**Films that contain nitrogen and their ionisation energy and electron affinity**

We tabulate the ionisation energy and electron affinity for 11 films that contain nitrogen. Every entry was calculated. The method is PW91, and the program is VASP 6.6.1. The crystal structures were relaxed beforehand with PBEsol.

```json
[
  {"crystal": "Sc2AlN3(100)", "crystal structure": "Cmc2_1", "film": "5.3 Å", "ionisation energy (eV)": 2.89, "electron affinity (eV)": 2.1},
  {"crystal": "Al5B2N7(110)", "crystal structure": "–", "film": "11 Å, B at the surface", "ionisation energy (eV)": 6.51, "electron affinity (eV)": 5.2},
  {"crystal": "Sc2Al5N7(110)", "crystal structure": "–", "film": "11 Å, Sc at the surface", "ionisation energy (eV)": 3.46, "electron affinity (eV)": 1.9},
  {"crystal": "ScAlN2(010)", "crystal structure": "C2/m", "film": "7.6 Å", "ionisation energy (eV)": 3.85, "electron affinity (eV)": 3.2},
  {"crystal": "Al5Ga2N7(110)", "crystal structure": "–", "film": "11 Å, Ga at the surface", "ionisation energy (eV)": 6.02, "electron affinity (eV)": 3.6},
  {"crystal": "ScInN2(11-20)", "crystal structure": "P3m1", "film": "5.3 Å", "ionisation energy (eV)": 4.46, "electron affinity (eV)": 3.5},
  {"crystal": "YScN2(010)", "crystal structure": "C2/m", "film": "8.3 Å", "ionisation energy (eV)": 2.94, "electron affinity (eV)": 2.7},
  {"crystal": "AlN(110)", "crystal structure": "–", "film": "11 Å, Al at the surface", "ionisation energy (eV)": 5.63, "electron affinity (eV)": 3.0},
  {"crystal": "AlB2N3(100)", "crystal structure": "I-4m2", "film": "6.8 Å", "ionisation energy (eV)": 5.38, "electron affinity (eV)": 4.0},
  {"crystal": "ScN(001)", "crystal structure": "rock salt", "film": "6.7 Å", "ionisation energy (eV)": 3.49, "electron affinity (eV)": 3.4},
  {"crystal": "Si3N4(0001)", "crystal structure": "P6_3/m", "film": "7.3 Å", "ionisation energy (eV)": 5.83, "electron affinity (eV)": 3.9}
]
```

The electron affinity mostly grows with the ionisation energy. A few crystals may break this pattern. An exception: Al5Ga2N7(110) has an ionisation energy of 6.02 eV, above the 5.38 eV of AlB2N3(100). Its electron affinity, 3.6 eV, is smaller than the 4.0 eV of AlB2N3(100). The highest ionisation energy belongs to Al5B2N7(110), with 6.51 eV. The lowest belongs to Sc2AlN3(100), with 2.89 eV. 6 crystals contain scandium. Their mean ionisation energy is 3.52 eV. The mean for the others is 5.87 eV.